Calculations with optB88-vdW, carried out in VASP, provided the density, mean nearest-neighbour distance and transverse speed of sound of the 6 crystals of space group P4/mmm given in the table.

| crystal | density (g/cm³) | mean nearest-neighbour distance (Å) | transverse speed of sound (km/s) |
|---|---|---|---|
| AlNi | 5.912 | 2.500 | 3.39 |
| InMo3 | 9.695 | 2.755 | 2.63 |
| CuPd2Sn | 10.378 | 2.796 | 2.00 |
| TiAl | 3.857 | 2.814 | 4.16 |
| AuPd2Sn | 12.677 | 2.853 | 1.36 |
| Ta3In | 14.391 | 2.878 | 2.23 |

- The highest transverse speed of sound in the table is found for TiAl, at 4.16 km/s, and the lowest for AuPd2Sn, at 1.36 km/s.
- Where the transverse speed of sound is higher, the density is mostly lower.
- An exception to this trend is Ta3In: its transverse speed of sound is higher than that of CuPd2Sn (2.23 km/s vs 2.00 km/s), yet its density is higher (14.391 g/cm³ vs 10.378 g/cm³).